Here are 13 films with (11-20) faces. We calculated their ionisation energy, electron affinity and band gap with HSE06, using VASP. One thing to know: the crystal structures came from an earlier relaxation with PBEsol.

\begin{tabular}{lrrrrr}
\hline
crystal & crystal structure & film & ionisation energy (eV) & electron affinity (eV) & band gap (eV) \\
\hline
KLuF4(11-20) & R-3m & 3.9 Å & 9.597 & 1.2 & 8.37 \\
ZnS(11-20) & R3m & 7.6 Å & 6.878 & 3.0 & 3.92 \\
AlP(11-20) & wurtzite & 5.8 Å & 6.269 & 4.3 & 2.01 \\
Ga4InP5(11-20) & R3m & 7.8 Å & 5.758 & 3.8 & 1.91 \\
KGdS2(11-20) & R-3m & 4.0 Å & 5.718 & 1.9 & 3.78 \\
AlGaPN(11-20) & P3m1 & 8.6 Å & 5.398 & 3.5 & 1.93 \\
Pb3SeS2(11-20) & P-3m1 & 4.2 Å & 5.234 & 2.9 & 2.33 \\
Pb2SeS(11-20) & R-3m & 4.3 Å & 5.223 & 2.9 & 2.28 \\
ScGaN2(11-20) & P3m1 & 8.4 Å & 5.004 & 2.1 & 2.91 \\
NaS(11-20) & P6\_3/mmc & 11.1 Å & 4.739 & 2.4 & 2.37 \\
KScO2(11-20) & R-3m & 4.8 Å & 4.507 & 1.2 & 3.27 \\
MgSnCS(11-20) & R3m & 5.7 Å & 3.810 & 3.1 & 0.71 \\
Sc3C2F(11-20) & P-3m1 & 5.0 Å & 3.629 & 2.7 & 0.91 \\
\hline
\end{tabular}

For the band gap, the two ends are KLuF4(11-20) at 8.37 eV and MgSnCS(11-20) at 0.71 eV. Put the band gap next to the electron affinity. Mostly, when one goes up, the other goes down. Here's an exception. The band gap of ZnS(11-20), 3.92 eV, is larger than the 2.37 eV of NaS(11-20). Even so, the electron affinity of ZnS(11-20) is larger: 3.0 eV, where NaS(11-20) has 2.4 eV. Now group them. Crystals that contain potassium: 3 of them, mean band gap 5.14 eV. All the others: mean band gap 2.13 eV.